### Minimum direct gaps of crystals that contain zinc

The table lists the minimum direct gaps of 8 crystals that contain zinc, calculated with B3LYP in VASP. The crystal structures had been relaxed beforehand with HSE06. The column for mean atomic mass is derived from the formula and does not depend on the calculations.

```
crystal           mean atomic mass (u)  minimum direct gap (eV)
ZnBePbSe3 (P3m1)                 86.42                      2.0
ZnHgPbSe3 (P3m1)                118.35                      1.8
ZnSiAs2 (I-42d)                  60.83                      2.3
ZnSnPbSe3 (P3m1)                104.70                      2.2
MgZnPbSe3 (P3m1)                 88.97                      2.5
ZnAg2SiTe4 (I-4)                102.45                      1.8
ZnCdPbSe3 (P3m1)                103.65                      2.4
ZnSnP2 (I-42d)                   61.51                      1.9
```

Within the present data, the minimum direct gap gives no clear indication of the mean atomic mass.